Crystals of four elements: density of states near the Fermi level and maximum atomic spin moment

I ran revTPSS calculations in VASP 6.6.1 on 17 crystals of four elements, and the table below collects their density of states near the Fermi level and maximum atomic spin moment. The crystal structures were relaxed beforehand with PBE. The mean atomic mass is not a calculated result. It follows directly from the formula.

```
crystal	mean atomic mass (u)	DOS within 0.2 eV of the Fermi level (states/eV per atom)	max. spin moment of an atom (μB)
Co2Ni2PdPt3 (Pmm2)	115.86	1.11	2.004
VInSnC (P3m1)	74.12	0.68	0.748
MnFe5Ge2Sn2 (Cm)	71.68	0.54	2.280
ZrRuPb2O6 (P4/mmm)	70.27	0.26	1.400
CoPb2TeO6 (Fm-3m)	69.69	0.67	2.533
FeRuBi2O6 (Cm)	67.09	0.44	3.809
Ba2TaRuO6 (P4/mmm)	65.27	0.24	0.812
VSi2BiS2 (P4mm)	63.37	0.33	1.210
FeCo2SnC (P4/mmm)	60.89	0.47	1.500
Ba2TaFeO6 (P4/mmm)	60.74	0.21	3.649
Ba2TaMnO6 (P4/mmm)	60.65	0.07	3.729
MnFeCo3Ni3 (P-4m2)	57.96	0.96	3.033
Ba2TiRuO6 (C2/m)	51.96	0.21	1.405
CaHfRu2O6 (R32)	51.67	0.44	0.744
VInSi2S2 (P4mm)	47.68	0.45	0.841
CaRu2SnO6 (R32)	45.69	0.53	0.949
CoGe2TeO6 (Fm-3m)	42.78	0.58	2.513
```

The maximum atomic spin moment is largest for FeRuBi2O6 and smallest for CaHfRu2O6, at 3.809 μB and 0.744 μB respectively. In this table, the maximum atomic spin moment and the mean atomic mass show no clear relation. The crystals that contain manganese, 3 in number, average 3.014 μB in maximum atomic spin moment, while the rest average 1.723 μB.